Calculated values of density of states near the Fermi level and surface energy for films with (001) faces

This table collects calculated values of density of states near the Fermi level and surface energy for 9 films with (001) faces. The calculations used PBE as implemented in CP2K.

| crystal | crystal structure | film | DOS within 0.2 eV of the Fermi level (states/eV per atom) | surface energy (J/m²) |
|---|---|---|---|---|
| ScP(001) | rock salt | 13.3 Å | 0.1 | 0.8 |
| NiPdGe(001) | P4/nmm | 12.4 Å | 0.2 | 1.0 |
| HfTi2N3(001) | Immm | 18.3 Å | 0.4 | 2.7 |
| VO2(001) | rutile | 4.3 Å | 0.3 | 1.4 |
| Co2MoB4(001) | Immm | 18.6 Å | 0.4 | 2.5 |
| NiB(001) | Cmcm | 6.0 Å | 0.4 | 2.5 |
| TiSi2(001) | Fddd | 4.3 Å | 0.8 | 1.8 |
| TiCu(001) | P4/nmm | 5.9 Å | 2.4 | 2.7 |
| Pd3Pt2(001) | Immm | 7.0 Å | 2.1 | 1.6 |

A mean surface energy of 2.4 J/m² holds for the 3 crystals that contain titanium. The rest have a mean of 1.6 J/m². Where the density of states near the Fermi level is higher, the surface energy is usually higher too. One exception is Pd3Pt2(001). Its density of states near the Fermi level of 2.1 states/eV per atom exceeds the 0.4 states/eV per atom of HfTi2N3(001), but its surface energy (1.6 J/m²) is lower than that of HfTi2N3(001) (2.7 J/m²).